Below you find the c-axis thermal expansion coefficient at 300 K and elastic constant C11 for 8 crystals that contain niobium. The numbers are calculated values. We used PET-OMAD-S in UPET.

| crystal | structure | c-axis thermal expansion coefficient at 300 K (×10⁻⁶/K) | C11 (GPa) |
|---|---|---|---|
| NbN | NiAs type | -0.22 | 504.8 |
| TaNbC2 | R-3m | 4.83 | 474.1 |
| TaNbC2 | P-3m1 | 0.79 | 468.6 |
| NbMo2 | I4/mmm | 5.52 | 376.4 |
| KNbO3 | R3m | 0.90 | 221.2 |
| LiNbO3 | R-3 | 40.51 | 208.0 |
| NbGa3 | I4/mmm | 18.03 | 205.3 |
| NbAl | I4_1/amd | 4.96 | 185.6 |

Compare the elastic constant C11 with the c-axis thermal expansion coefficient at 300 K. On the whole, a higher elastic constant C11 comes with a smaller c-axis thermal expansion coefficient at 300 K. Take LiNbO3 and NbAl. The elastic constant C11 of LiNbO3 is higher, 208.0 GPa against 185.6 GPa. But its c-axis thermal expansion coefficient at 300 K is larger, 40.51 ×10⁻⁶/K against 4.96 ×10⁻⁶/K. The elastic constant C11 of LiNbO3 is 208.0 GPa, that of NbGa3 is 205.3 GPa. These are close. Yet the c-axis thermal expansion coefficient at 300 K is 40.51 ×10⁻⁶/K for LiNbO3 and 18.03 ×10⁻⁶/K for NbGa3. LiNbO3 has the largest c-axis thermal expansion coefficient at 300 K in the table, at 40.51 ×10⁻⁶/K. NbN has the smallest c-axis thermal expansion coefficient at 300 K, at -0.22 ×10⁻⁶/K.